This entry records the defect formation energy and maximum shift of a host atom of 12 aluminium interstitials. The values came from PBEsol calculations run in VASP 6.6.1.

```
crystal      crystal structure                                                                      defect  defect formation energy (eV)  max. shift of a host atom (Å)
BaAl9FeNi                P-6m2                                           Al interstitial, cell of 25 atoms                         2.243                            2.4
Al3InC3                  P-6m2                                           Al interstitial, cell of 29 atoms                        -1.010                            0.2
Al5InSb6                  C222                                           Al interstitial, cell of 25 atoms                         2.027                            2.6
AlIn4Sb3As2                R3m                                           Al interstitial, cell of 31 atoms                         1.579                            1.4
BaAl9Fe2                P6/mmm                                           Al interstitial, cell of 25 atoms                         1.379                            1.1
AlInAs2                  P-4m2  Al interstitial, +2.4% biaxial strain in the (001) plane, cell of 33 atoms                         2.677                            0.1
YAl3                  P6_3/mmc                                           Al interstitial, cell of 25 atoms                         3.693                            1.1
AlGa5As2N4                P3m1                                           Al interstitial, cell of 37 atoms                         0.305                            1.8
AlIn5N6                   P3m1                                           Al interstitial, cell of 37 atoms                         2.264                            0.6
Al                         hcp                                           Al interstitial, cell of 49 atoms                         2.696                            1.4
AlGaAg2Te4                 I-4                                           Al interstitial, cell of 33 atoms                         1.583                            2.3
Hf2Al3                    Fdd2                                           Al interstitial, cell of 31 atoms                         3.889                            0.9
```

In this table, knowing the defect formation energy of a crystal said little about its maximum shift of a host atom. The Al interstitial in BaAl9FeNi and the Al interstitial in AlIn5N6 had nearly the same defect formation energy (2.243 eV and 2.264 eV) but clearly different values of maximum shift of a host atom (2.4 Å and 0.6 Å). Of the crystals in the table, the Al interstitial in Hf2Al3 had the highest defect formation energy (3.889 eV) and the Al interstitial in Al3InC3 the lowest defect formation energy (-1.010 eV). Neutral defects only. Energies are for atoms exchanged with the pure elements.